**Computed mean nearest-neighbour distance and surface energy for a set of films that contain copper**

We calculate the mean nearest-neighbour distance and surface energy of 13 films that contain copper with PET-OMat-S, using UPET, and collect the results in the table below.

| crystal | crystal structure | film | mean nearest-neighbour distance (Å) | surface energy (J/m²) |
|---|---|---|---|---|
| NiCuAgSn(110) | F-43m | 6.7 Å | 2.64 | 0.910 |
| ScCuTe2(11-20) | P3m1 | 8.5 Å | 2.63 | 0.360 |
| Ti2Cu(100) | I4/mmm | 4.3 Å | 2.61 | 1.981 |
| Cu3Pd2(10-11) | R-3m | 9.3 Å | 2.52 | 1.531 |
| NiCu6(100) | C2/m | 8.4 Å | 2.49 | 1.656 |
| Al5Ni3Cu2(110) | P4/mmm | 8.3 Å | 2.48 | 1.325 |
| Al4CuRu(11-20) | R-3m | 4.0 Å | 2.46 | 1.284 |
| Al2NiCu(100) | Imm2 | 4.1 Å | 2.44 | 1.559 |
| CuAgBr2(11-20) | R3m | 4.2 Å | 2.44 | 0.057 |
| GaCoCuAs(010) | Pmn2_1 | 5.8 Å | 2.41 | 1.367 |
| NiCu(11-20) | R-3m | 3.7 Å | 2.40 | 2.138 |
| MnCuSe2(11-20) | R-3m | 7.4 Å | 2.38 | 0.419 |
| LaCuO2(11-20) | R-3m | 5.8 Å | 1.93 | 0.751 |

Knowing the mean nearest-neighbour distance of a crystal here tells you little about its surface energy. Al4CuRu(11-20) and CuAgBr2(11-20) have nearly the same mean nearest-neighbour distance (2.46 Å and 2.44 Å) but clearly different surface energies: 1.284 J/m² and 0.057 J/m².